# Summary of Poisson's ratio and minimum optical phonon frequency for crystals of three elements

Calculated values of Poisson's ratio and minimum optical phonon frequency are given below for 19 crystals of three elements. All calculations used PET-OMat-S and were run in UPET.

| crystal | Poisson's ratio | min. optical phonon at Γ (cm⁻¹) |
|---|---|---|
| CoNiPd2 (P3m1) | 0.3448 | 66.65 |
| Cu2NCl (P3m1) | 0.3421 | 56.91 |
| Mn2FeCo (F-43m) | 0.3419 | 215.57 |
| AlRu2Mo3 (P4/mmm) | 0.3242 | 85.14 |
| TaMo3N2 (C2/m) | 0.3232 | 79.81 |
| RbFeTe2 (C2/c) | 0.3126 | 33.89 |
| Al2CoCu (I4/mmm) | 0.2997 | 130.53 |
| ThCr2Si2 (I4/mmm) | 0.2918 | 144.69 |
| Na2AgN (P4/mmm) | 0.2917 | 55.84 |
| V3CN2 (Immm) | 0.2907 | 129.43 |
| Sn3TeSe2 (P-3m1) | 0.2780 | −35.28 |
| Fe2NiPt (Cmmm) | 0.2736 | 113.35 |
| AlIn4As5 (Cm) | 0.2709 | 49.22 |
| Fe2CoNi5 (Pmmm) | 0.2692 | 153.76 |
| HfTi2N3 (Immm) | 0.2615 | 145.68 |
| TiTa2C2 (R-3m) | 0.2604 | 92.46 |
| Ga5Sb4P (R3m) | 0.2443 | 33.57 |
| YHfN2 (P4/mmm) | 0.2141 | 169.80 |
| Si3Ge3N8 (R-3m) | 0.1859 | 144.01 |

- At the top of the range for minimum optical phonon frequency is Mn2FeCo, with 215.57 cm⁻¹. At the bottom is Sn3TeSe2, with −35.28 cm⁻¹.
- The Poisson's ratio and the minimum optical phonon frequency do not appear to be related in any consistent way here.
- For the 4 entries that contain cobalt, the mean minimum optical phonon frequency is 141.63 cm⁻¹. The remaining entries have a mean of 86.57 cm⁻¹.
- CoNiPd2 and Mn2FeCo have nearly the same Poisson's ratio (0.3448 and 0.3419) but clearly different minimum optical phonon frequencies (66.65 cm⁻¹ and 215.57 cm⁻¹).

The phonon table reports imaginary frequencies as negative numbers. A structure showing such a value is not stable in the form considered.